Calculated longitudinal speed of sound and minimum optical phonon frequency of crystals of space group P2/m

The table below gives the longitudinal speed of sound and minimum optical phonon frequency of 10 crystals of space group P2/m, calculated with PBEsol in GPAW.

```
crystal    longitudinal speed of sound (km/s)  min. optical phonon at Γ (cm⁻¹)
LaLuF6                                  4.632                            -74.6
LuScF6                                  5.393                            -76.6
AlNiCu2                                 5.572                             95.8
LuScIn2N4                               6.231                            100.8
Hf2GeSnO8                               6.680                             86.6
YScIn2N4                                6.771                            108.4
Hf2SiGeO8                               7.310                             95.3
Mg4ZnCdO6                               7.331                            114.0
ScAlIn2N4                               7.403                            124.6
YAl2InN4                                7.885                            120.9
```

The minimum optical phonon frequency ranges from -76.6 cm⁻¹ for LuScF6 to 124.6 cm⁻¹ for ScAlIn2N4. The longitudinal speed of sound and the minimum optical phonon frequency tend to rise together: crystals with a higher longitudinal speed of sound mostly show a higher minimum optical phonon frequency. For Hf2GeSnO8 and AlNiCu2 the tendency is reversed. The longitudinal speed of sound is 6.680 km/s for Hf2GeSnO8 and 5.572 km/s for AlNiCu2, while the minimum optical phonon frequency is 86.6 cm⁻¹ and 95.8 cm⁻¹, so that the minimum optical phonon frequency of Hf2GeSnO8 is lower despite its higher longitudinal speed of sound. Averaged over the 3 crystals that contain lutetium, the minimum optical phonon frequency is -16.8 cm⁻¹. For the remaining crystals it is 106.5 cm⁻¹.

The negative numbers among the phonon frequencies are the usual way of reporting imaginary frequencies. Where one appears, the structure cannot be considered stable in this form.